Computed mean nearest-neighbour distances for a set of crystals of three elements

Listed below are 20 crystals of three elements together with their mean nearest-neighbour distances, as calculated with PBEsol in VASP 6.6.1. Only the mean atomic mass is not a calculated quantity here. It is determined by the chemical formula.

```
crystal           structure  mean nearest-neighbour distance (Å)  mean atomic mass (u)
NiBiO3     cubic perovskite                               2.0398                  63.1
LaTiO3                 R-3c                               2.0789                  47.0
ScAl3N4               Pm-3m                               2.0939                  22.7
Sc2Zr2O7              Fd-3m                               2.0988                  34.9
KCu4O3               P4/mmm                               2.1429                  42.7
MgZn3Cl8                 P1                               2.2699                  42.0
CdRuP2                  R3m                               2.2952                  68.9
AlGaCu         half-Heusler                               2.4737                  53.4
LiInS2                 Pmmm                               2.5258                  46.5
Ta2Nb3As5              C2/m                               2.5931                 101.5
CsS3I                   R3m                               2.6050                  71.2
GaPt2Bi                Pmmn                               2.6062                 167.2
Ge2SnS3              I4/mmm                               2.6164                  60.0
FeNiPt2               P-6m2                               2.6277                 126.2
Na6Te5O                P31m                               2.6729                  66.0
TiAl6Mo              P4/mmm                               2.6773                  38.2
HgPb3S4                P3m1                               2.6869                 118.8
Zn2AuRe              P4/mmm                               2.6965                 128.5
SnPbAs2               I-42d                               2.7023                 118.9
Pb2SeS                 R-3m                               2.9821                 131.4
```

- Of the crystals in the table, Pb2SeS has the largest mean nearest-neighbour distance, at 2.9821 Å, and NiBiO3 the smallest, at 2.0398 Å.
- The mean atomic mass and the mean nearest-neighbour distance broadly go together: where the mean atomic mass is higher, the mean nearest-neighbour distance is usually larger as well.
- The tendency breaks down for CdRuP2 and TiAl6Mo: CdRuP2 has the higher mean atomic mass of the two (68.9 u against 38.2 u), yet its mean nearest-neighbour distance (2.2952 Å) is smaller than that of TiAl6Mo (2.6773 Å).
- It is instructive to look at LaTiO3 and LiInS2. Their mean atomic mass hardly differs (47.0 u, 46.5 u), but the mean nearest-neighbour distance of LaTiO3 is 2.0789 Å and that of LiInS2 is 2.5258 Å.